## Results for crystals of the Cu3Au type that contain thallium: volume per atom and density of states near the Fermi level

The following table holds calculated volume per atom and density of states near the Fermi level for 6 crystals of the Cu3Au type that contain thallium. The calculations used PBEsol and were run in VASP.

```json
[
  {"crystal": "YTl3", "volume per atom (Å³)": 25.6, "DOS within 0.2 eV of the Fermi level (states/eV per atom)": 0.46},
  {"crystal": "NaTl3", "volume per atom (Å³)": 27.0, "DOS within 0.2 eV of the Fermi level (states/eV per atom)": 0.51},
  {"crystal": "CaTl3", "volume per atom (Å³)": 27.1, "DOS within 0.2 eV of the Fermi level (states/eV per atom)": 0.55},
  {"crystal": "La3Tl", "volume per atom (Å³)": 30.7, "DOS within 0.2 eV of the Fermi level (states/eV per atom)": 1.38},
  {"crystal": "ErTl3", "volume per atom (Å³)": 25.9, "DOS within 0.2 eV of the Fermi level (states/eV per atom)": 2.66},
  {"crystal": "Ce3Tl", "volume per atom (Å³)": 26.1, "DOS within 0.2 eV of the Fermi level (states/eV per atom)": 3.32}
]
```

The density of states near the Fermi level does not follow the volume per atom in any recognisable way within this table. The largest volume per atom in the table belongs to La3Tl, the smallest volume per atom to YTl3.